**Volume per atom, band gap, minimum optical phonon frequency and maximum zone-centre phonon frequency without LO shift of crystals that contain scandium**

This table lists volume per atom, band gap, minimum optical phonon frequency and maximum zone-centre phonon frequency without LO shift for 14 crystals that contain scandium, all calculated with AM05 in SIESTA.

```
crystal	structure	volume per atom (Å³)	band gap (eV)	min. optical phonon at Γ (cm⁻¹)	max. phonon at Γ, no LO shift (cm⁻¹)
NaSc2CuTe4	P4/mmm	25.1	0.000	-59.2	247
NaSc2AgTe4	P4/mmm	26.0	0.000	-53.3	245
NaLiSc2Te4	P4/mmm	25.9	0.000	-39.5	255
NaSc2HgTe4	P4/mmm	27.0	0.000	-36.8	220
Sc2SeO2	I4/mmm	14.5	1.165	27.9	599
Sc2GaInS6	P-3m1	22.3	0.489	28.3	425
Sc2GaInSe6	P-3m1	25.9	0.000	30.3	319
KMgScN2	P-4m2	19.1	1.632	55.0	507
ScInN2	R-3m	12.0	1.838	136.5	573
Sc3InN	Pm-3m	17.4	0.000	158.2	485
Sc2AlN3	P-3m1	10.2	0.273	187.1	702
ScBN2	P3m1	10.0	1.950	192.8	1070
ScNiSb	half-Heusler	18.2	0.339	214.9	259
ScAlN2	P4/mmm	10.0	0.573	227.9	635
```

Roughly speaking, crystals with a higher maximum zone-centre phonon frequency without LO shift tend to have a larger band gap too. It doesn't hold for Sc2AlN3 compared with KMgScN2. Its maximum zone-centre phonon frequency without LO shift is higher (702 cm⁻¹ against 507 cm⁻¹), yet its band gap, at 0.273 eV, is smaller than that of KMgScN2, at 1.632 eV. Sc3InN and ScNiSb don't follow it either: Sc3InN has the higher maximum zone-centre phonon frequency without LO shift, 485 cm⁻¹ to 259 cm⁻¹ for ScNiSb, but a band gap of 0.000 eV, which is smaller than the 0.339 eV of ScNiSb. The 4 crystals that contain sodium have a mean band gap of 0.000 eV, the rest 0.826 eV. Any phonon frequency listed below zero is really an imaginary frequency. When that shows up, we read it as the structure not being stable in this form.